# Calculated maximum atomic spin moment and gap between filled and empty levels of point defects in crystals that contain caesium

For 11 point defects in crystals that contain caesium, the maximum atomic spin moment and gap between filled and empty levels were calculated with r2SCAN using VASP, and the results are collected in the following table. Structural relaxation had been carried out with PBE before the properties were calculated.

```
crystal     crystal structure                                      defect  max. spin moment of an atom (μB)  gap between filled and empty levels (eV)
CsRbTeBr6               F-43m                Te vacancy, cell of 35 atoms                              0.58                                       1.0
CsK3Br4                 Im-3m                                      25% Se                              0.51                                       0.1
Cs3As5O9                 P31m  As vacancy (site 2 of 2), cell of 33 atoms                              0.50                                       0.9
Cs2SnI3Br3               Fmm2                                     16.7% S                              0.38                                       0.8
CsRbCl2O6                 R3m  Cl vacancy (site 2 of 2), cell of 29 atoms                              0.37                                       1.8
CsSb2S4                   P-1                Cs vacancy, cell of 27 atoms                              0.29                                       0.6
CsLiH4SO5                  Cm   H vacancy (site 2 of 3), cell of 23 atoms                              0.23                                       0.5
Cs2O                     R-3m                Cs vacancy, cell of 35 atoms                              0.20                                       0.0
Cs2Rb2PCl                R-3m                  Se-doped, cell of 24 atoms                              0.12                                       0.0
CsClO4                  F-43m                Cs vacancy, cell of 23 atoms                              0.07                                       0.0
Cs3SbAsI9                P3m1  Cs vacancy (site 2 of 3), cell of 27 atoms                              0.05                                       0.0
```

In these crystals, a larger maximum atomic spin moment generally goes along with a larger gap between filled and empty levels. Comparing CsK3Br4 with 25% Se with the Cl vacancy in CsRbCl2O6 shows a departure from the tendency: CsK3Br4 with 25% Se has the larger maximum atomic spin moment (0.51 μB versus 0.37 μB) but the smaller gap between filled and empty levels (0.1 eV versus 1.8 eV). The 3 crystals that contain rubidium have a mean gap between filled and empty levels of 0.9 eV, while the mean for the remaining crystals is 0.4 eV.